# Computed band gaps of crystals of space group Cm

For 8 crystals of space group Cm, the table gives the band gaps that GPAW yields at the HSE06@PBE level. We take the crystal structures as relaxed with rev-vdW-DF2 and do not relax them again. We derive the mean atomic mass from the formula, not from the calculations.

```
crystal    mean atomic mass (u)  band gap (eV)
SrSn3O4                   63.47            1.4
GaInTeSe                  97.78            0.6
CaSn3O4                   57.53            1.6
Mg2GeSnO4                 37.99            1.9
MgZn2SnO4                 42.22            2.0
MgSn3O4                   55.55            1.9
W3Te5S                   135.73            1.2
BaSn3O4                   69.68            1.4
```

The band gap reaches its maximum for MgZn2SnO4 (2.0 eV) and its minimum for GaInTeSe (0.6 eV). Where the band gap is larger, the mean atomic mass is usually lower.

One exception involves MgZn2SnO4 and Mg2GeSnO4. The band gap of MgZn2SnO4 is larger (2.0 eV against 1.9 eV), but its mean atomic mass is higher (42.22 u against 37.99 u). The mean band gap reaches 1.9 eV among the 3 crystals that contain magnesium and 1.2 eV among the rest.